Calculations with PBEsol in Quantum ESPRESSO 7.5 give the minimum optical phonon frequency, band gap and maximum zone-centre phonon frequency without LO shift shown here. The set holds 13 crystals of space group I-42d. The calculations do not give the mean atomic mass. It follows directly from the formula.

| crystal | mean atomic mass (u) | min. optical phonon at Γ (cm⁻¹) | band gap (eV) | max. phonon at Γ, no LO shift (cm⁻¹) |
|---|---|---|---|---|
| YGaN2 | 47 | 165.37 | 2.366 | 635.52 |
| MgSnN2 | 43 | 162.03 | 1.058 | 644.48 |
| Mg2GeO4 | 26 | 98.07 | 3.287 | 755.45 |
| MgSiAs2 | 51 | 70.38 | 1.061 | 389.78 |
| MgSiP2 | 29 | 115.33 | 1.149 | 480.35 |
| InAlSb2 | 96 | 44.20 | 0.556 | 311.20 |
| CaGeN2 | 35 | 146.37 | 2.780 | 759.92 |
| BeGeP2 | 36 | 132.93 | 0.746 | 612.75 |
| MgSiSb2 | 74 | 42.38 | 0.874 | 335.73 |
| AlGaBi2 | 129 | 32.95 | 0.000 | 282.71 |
| LiAlS2 | 25 | 126.06 | 3.369 | 436.22 |
| LiPN2 | 16 | 315.73 | 3.633 | 1037.41 |
| MgSiN2 | 20 | 289.98 | 3.380 | 867.95 |

LiPN2 has the largest band gap in the table, at 3.633 eV. AlGaBi2 has the smallest band gap, at 0.000 eV. There is a tendency here. Crystals with a higher mean atomic mass mostly show a smaller band gap. Take MgSiAs2 and BeGeP2. MgSiAs2 has the higher mean atomic mass, 51 u against 36 u. But its band gap is larger, 1.061 eV against 0.746 eV. A mean band gap of 2.643 eV holds for the 5 crystals that contain nitrogen. The remaining crystals average 1.380 eV.